Density, static permittivity and refractive index for a set of crystals that contain barium

For 8 crystals that contain barium, we calculated the density, static permittivity and refractive index with PBE+D3(BJ) in Quantum ESPRESSO, and the results are collected in the table below.

| crystal | structure | density (g/cm³) | static relative permittivity | long-wavelength refractive index |
|---|---|---|---|---|
| BaO2 | I4/mmm | 5.581 | 15.8 | 1.9 |
| BaI2 | P-62m | 5.309 | 12.7 | 2.1 |
| BaI2 | Pnma | 5.263 | 11.4 | 2.1 |
| BaI2 | CdI2 type | 4.318 | 6.1 | 1.9 |
| BaCl2 | P-62m | 4.007 | 11.7 | 1.8 |
| BaCl2 | Pnma | 3.981 | 10.3 | 1.8 |
| BaCl2 | fluorite | 3.577 | 7.6 | 1.7 |
| BaCl2 | CdI2 type | 3.295 | 6.4 | 1.7 |

A higher refractive index is, for most entries, accompanied by a higher density. One departure from this trend involves BaI2 (Pnma) and BaO2: although the refractive index of BaI2 (Pnma) is higher (2.1 versus 1.9), its density, 5.263 g/cm³, is lower than that of BaO2, 5.581 g/cm³. Separating the 4 crystals that contain chlorine from the rest gives mean densities of 3.715 g/cm³ and 5.118 g/cm³, respectively.